Listed below are 12 crystals that contain rubidium together with their elastic constant C12, Poisson's ratio and density. All values were obtained from SevenNet-l3i5+D3(BJ) calculations performed in SevenNet 0.13.0.

| crystal | structure | C12 (GPa) | Poisson's ratio | density (g/cm³) |
|---|---|---|---|---|
| RbGaH8N4 | P4/n | 4.86 | 0.235 | 2.53 |
| RbInH8N4 | P4/n | 5.47 | 0.269 | 2.82 |
| Rb3W2Cl9 | P6_3/mmc | 11.31 | 0.313 | 4.19 |
| RbN3 | P4/mmm | 11.40 | 0.357 | 2.71 |
| Cs3RbO2 | R-3m | 11.99 | 0.358 | 4.22 |
| Rb3Cr2Cl9 | P6_3/mmc | 12.04 | 0.297 | 3.02 |
| Rb3Mo2Cl9 | P6_3/mmc | 13.48 | 0.329 | 3.34 |
| CsRbCl2 | P4/mmm | 15.27 | 0.261 | 3.63 |
| CsRbF2 | P4/mmm | 36.49 | 0.356 | 4.80 |
| RbHf2AlS6 | P4/mmm | 54.27 | 0.296 | 4.42 |
| RbNaTa2O6 | P4/mmm | 80.24 | 0.270 | 7.31 |
| RbHf2AlO6 | P4/mmm | 82.25 | 0.270 | 6.51 |

The density and the elastic constant C12 broadly increase together: where the density is higher, the elastic constant C12 is usually higher. One case that departs from this is Rb3W2Cl9, whose density of 4.19 g/cm³ exceeds the 3.02 g/cm³ of Rb3Cr2Cl9, while its elastic constant C12 of 11.31 GPa is lower than the 12.04 GPa of Rb3Cr2Cl9.

RbHf2AlO6 shows the highest elastic constant C12 in the set, 82.25 GPa, while RbGaH8N4 shows the lowest, 4.86 GPa. Averaged over the 3 crystals that contain oxygen, the elastic constant C12 is 58.16 GPa, while the remaining crystals average 18.29 GPa.